# Zirconium-doped crystals: substitution energy, change in volume per atom, distance to the site's neighbours and density of states near the Fermi level

Listed below are 12 zirconium-doped crystals with their substitution energy, change in volume per atom, distance to the site's neighbours and density of states near the Fermi level, all calculated in VASP 6.6.1 with r2SCAN.

| crystal | crystal structure | defect | substitution energy (eV) | change in volume (%) | mean distance to neighbours (Å) | DOS within 0.4 eV of the Fermi level (states/eV per atom) |
|---|---|---|---|---|---|---|
| TaWMoP3 | P3m1 | Zr-doped, cell of 24 atoms | -0.739 | 1.3 | 2.58 | 0.38 |
| Ti4Nb3Al9 | P4/mmm | Zr-doped, cell of 32 atoms | -0.111 | 1.2 | 2.89 | 0.57 |
| TaV2 | cubic Laves | Zr-doped, cell of 24 atoms | 0.793 | 1.2 | 3.03 | 1.40 |
| HfNbC2 | R-3m | Zr-doped, cell of 28 atoms | -0.650 | 1.1 | 2.30 | 0.27 |
| TaC | NiAs type | Zr-doped, cell of 36 atoms | -0.262 | 0.9 | 2.34 | 0.34 |
| TaNbC2 | R-3m | Zr-doped, cell of 32 atoms | -0.846 | 0.9 | 2.29 | 0.33 |
| Hf2NbCN2 | P3m1 | Zr-doped, cell of 24 atoms | 0.079 | 0.4 | 2.27 | 0.28 |
| ScN | rock salt | Zr-doped, cell of 32 atoms | -0.184 | 0.2 | 2.24 | 0.07 |
| HfIr3 | Cu3Au type | Zr-doped, cell of 32 atoms | 0.265 | 0.2 | 2.80 | 0.71 |
| ScAl2 | cubic Laves | Zr-doped, cell of 24 atoms | -0.240 | -0.4 | 3.15 | 0.47 |
| YRu2Si2 | I4/mmm | Zr-doped, cell of 25 atoms | 0.754 | -1.4 | 3.19 | 0.45 |
| YB2 | P6/mmm | Zr-doped, cell of 24 atoms | -1.019 | -2.1 | 2.64 | 0.27 |

A larger distance to the site's neighbours mostly goes with a higher density of states near the Fermi level. Compared with Zr-doped HfIr3, Zr-doped YRu2Si2 has the larger distance to the site's neighbours (3.19 Å against 2.80 Å) and still the lower density of states near the Fermi level (0.45 states/eV per atom against 0.71 states/eV per atom). At 1.40 states/eV per atom, the density of states near the Fermi level of Zr-doped TaV2 is the highest in the table. That of Zr-doped ScN, at 0.07 states/eV per atom, is the lowest.

Each defect is neutral, and its energy is for atoms exchanged with the pure elements.